### Minimum direct gap and ionisation energy of films with (10-10) faces

This table gives minimum direct gap and ionisation energy for 14 films with (10-10) faces. The values are not measured. They were calculated with PBEsol, using the unnamed plane-wave code.

```
crystal          crystal structure                     film  minimum direct gap (eV)  ionisation energy (eV)
Ge(10-10)                 P6_3/mmc         13.9 Å, H-capped                     0.51                     4.3
CdTe(10-10)                 P3_121                    5.2 Å                     1.31                     5.4
In6PN5(10-10)                 P31m                    5.5 Å                     0.81                     5.2
Zn2CdSe3(10-10)             P6_3mc                   10.6 Å                     1.32                     5.6
Sc2InN3(10-10)               P-3m1                   11.1 Å                     0.40                     3.7
Ga4InN5(10-10)                   –  14 Å, In at the surface                     0.55                     4.8
K2TiF6(10-10)                P-3m1                   19.8 Å                     4.97                     7.5
ThNa2F6(10-10)               P-62m                    5.2 Å                     6.46                     7.6
Ca2PbF6(10-10)               P-3m1                    6.8 Å                     5.02                     6.9
PbSnS2(10-10)                 R-3m                    5.9 Å                     0.48                     4.5
MgO(10-10)                P6_3/mmc                    9.1 Å                     3.08                     5.3
SiO2(10-10)                      –    7 Å, O at the surface                     2.11                     7.4
SiC(10-10)                  P6_3mc         10.7 Å, H-capped                     2.46                     5.0
Al5GaN6(10-10)                P31m                    4.7 Å                     1.96                     5.5
```

As a rule of thumb for this table, the higher the ionisation energy, the larger the minimum direct gap. Not every pair of crystals follows it. Compare CdTe(10-10) and SiC(10-10). CdTe(10-10) has the higher ionisation energy, 5.4 eV against 5.0 eV. Its minimum direct gap, however, is smaller: 1.31 eV against 2.46 eV. The 3 crystals that contain fluorine have a mean ionisation energy of 7.3 eV. The mean for the other crystals is 5.2 eV. The ionisation energy of K2TiF6(10-10) is 7.5 eV and that of SiO2(10-10) is 7.4 eV, almost the same. Their minimum direct gaps, 4.97 eV and 2.11 eV, differ clearly. ThNa2F6(10-10) has the highest ionisation energy, 7.6 eV. Sc2InN3(10-10) has the lowest, 3.7 eV.